The following table gives calculated values of lattice parameter a and density for 6 crystals of space group Pm-3n. All calculations used optB88-vdW and were run in VASP.

```json
[
  {"crystal": "Ta3Pt", "a (Å)": 5.1894, "density (g/cm³)": 17.536},
  {"crystal": "Ta3Pd", "a (Å)": 5.1878, "density (g/cm³)": 15.444},
  {"crystal": "Ta3Ir", "a (Å)": 5.1660, "density (g/cm³)": 17.707},
  {"crystal": "Ta3Rh", "a (Å)": 5.1606, "density (g/cm³)": 15.604},
  {"crystal": "Fe3As", "a (Å)": 4.6115, "density (g/cm³)": 8.211},
  {"crystal": "Cr3Si", "a (Å)": 4.5032, "density (g/cm³)": 6.694}
]
```

Reading down the density column, the highest value is that of Ta3Ir, 17.707 g/cm³, and the lowest value is that of Cr3Si, 6.694 g/cm³. As a rule, though not without exception, a crystal with a higher density also has a larger lattice parameter a. An exception: Ta3Ir has a higher density than Ta3Pt (17.707 g/cm³ and 17.536 g/cm³), but the lattice parameter a of Ta3Ir, 5.1660 Å, is smaller than that of Ta3Pt, 5.1894 Å.